Crystals that contain tantalum: Poisson's ratio, mean nearest-neighbour distance, shear modulus and transverse speed of sound

The table below lists the Poisson's ratio, mean nearest-neighbour distance, shear modulus and transverse speed of sound of 15 crystals that contain tantalum, all calculated with EAM in LAMMPS.

```
crystal     structure  Poisson's ratio  mean nearest-neighbour distance (Å)  shear modulus (GPa)  transverse speed of sound (km/s)
TaW5Mo2            Pm           0.2941                                 2.73                  135                              2.85
TaW5Mo2        I4/mmm           0.2915                                 2.75                  135                              2.84
TiTaW6           Pmmm           0.2881                                 2.76                  128                              2.74
TaFe2     cubic Laves           0.3174                                 2.54                   93                              2.74
TaW6             Fmmm           0.2918                                 2.74                  140                              2.72
TaPtMo2      P4_2/mmc           0.3303                                 2.62                   93                              2.56
TiTaW2           Pmmm           0.3012                                 2.79                   96                              2.55
TaPt2W5         P-4m2           0.3114                                 2.63                  117                              2.51
TiTaFe2       Heusler           0.3483                                 2.62                   56                              2.34
Ta5W3            P2/m           0.3177                                 2.77                   95                              2.32
Ti2TaCo3           Cm           0.3626                                 2.61                   44                              2.23
ZrTa             Cmmm           0.3421                                 2.97                   52                              2.16
Ta5Mo            Cmmm           0.3372                                 2.82                   74                              2.16
TaCu2          P6/mmm           0.3305                                 2.51                   53                              2.06
Ta3Pt           Pm-3n           0.3682                                 2.70                   51                              1.74
```

The transverse speed of sound ranges from 1.74 km/s for Ta3Pt up to 2.85 km/s for TaW5Mo2 (Pm). As a rule of thumb, the transverse speed of sound tends to be lower where the Poisson's ratio is higher. There are exceptions. TiTaFe2 goes against this: its Poisson's ratio is higher than that of TaCu2 (0.3483 against 0.3305), yet its transverse speed of sound is higher (2.34 km/s against 2.06 km/s). TaW5Mo2 (Pm) is a further exception. Its Poisson's ratio is higher than that of TiTaW6 (0.2941 against 0.2881), yet its transverse speed of sound is higher than that of TiTaW6 (2.85 km/s against 2.74 km/s). The 7 crystals that contain tungsten have a mean transverse speed of sound of 2.65 km/s. The others average 2.25 km/s.